VASP was used with PBE+U to calculate volume per atom, formation energy, net spin moment per atom and band gap on the k-point mesh. The calculations cover 14 crystals of space group R-3m that contain oxygen. The table below gives the results. Zero stands for any gap under 0.1 eV.

| crystal | volume per atom (Å³) | formation energy (eV/atom) | net moment per atom (μB) | gap on the k-point mesh (eV) |
|---|---|---|---|---|
| Ba3V2O8 | 16.5 | -3.050 | 0.0 | 3.83 |
| Sr6Gd2W3O18 | 14.8 | -3.042 | 0.5 | 3.14 |
| Mn6GaO8 | 14.7 | -1.740 | 1.8 | 0.00 |
| Fe3Cu3MoO8 | 13.7 | -1.318 | 0.9 | 0.00 |
| Mn2Bi3Sb3O14 | 13.5 | -1.911 | 0.0 | 1.62 |
| Na2TaCr3O8 | 12.2 | -2.533 | 0.6 | 2.61 |
| MgMn3NiO8 | 11.2 | -1.954 | 0.0 | 2.13 |
| LiMn3CoO8 | 11.2 | -1.799 | 0.7 | 1.94 |
| MnFe3Co2O8 | 11.1 | -1.662 | 0.9 | 0.00 |
| CrNi6O8 | 9.9 | -1.383 | 0.1 | 1.23 |
| MnNi3Cu4O8 | 9.7 | -1.059 | 0.4 | 0.00 |
| Li4Ni3TeO8 | 9.5 | -1.746 | 0.4 | 0.98 |
| Li4Co3RuO8 | 9.3 | -1.724 | 0.7 | 0.00 |
| Li5CrNi4O10 | 8.8 | -1.684 | 0.3 | 0.00 |

Crystals with a larger band gap on the k-point mesh mostly have a lower formation energy. CrNi6O8 and Mn6GaO8 are an example of an exception. Although the band gap on the k-point mesh of CrNi6O8 is larger, at 1.23 eV against 0.00 eV, its formation energy is higher, at -1.383 eV/atom against -1.740 eV/atom.